Results table: formation energy and volume per atom of crystals that contain carbon

Calculated with PBEsol in the unnamed plane-wave code, the formation energy and volume per atom of 14 crystals that contain carbon are collected in the table below.

```
crystal      structure  formation energy (eV/atom)  volume per atom (Å³)
CuC6            P6/mmm                        0.42                  8.64
Hf2SiC          Pmc2_1                       -0.45                 13.89
Ti4In2CO         P-3m1                       -1.10                 14.35
Si3Ge2C             Cm                        0.23                 16.96
V3MoC2           P-3m1                       -0.46                 11.02
HfSi5Ge2C4        P3m1                        0.15                 13.94
SnC7              P3m1                        0.89                  7.81
Ti3Cr3Al2C4      P-3m1                       -0.50                 11.04
Si5C3             Pmm2                        0.50                 12.72
TaVC2            P-3m1                       -0.25                 10.38
TiWBC              R3m                       -0.50                 10.44
V3WSi2C2          P3m1                       -0.48                 11.47
Nb2C             Fd-3m                       -0.46                 13.85
ThB2C             R-3m                       -0.56                 12.09
```

Of all entries, Si3Ge2C has the largest volume per atom at 16.96 Å³, while SnC7 has the smallest at 7.81 Å³. Formation energy and volume per atom do not appear to be related in any clear way here. Calculations of this kind do not show whether all of these crystals can be made, and some exist only on paper.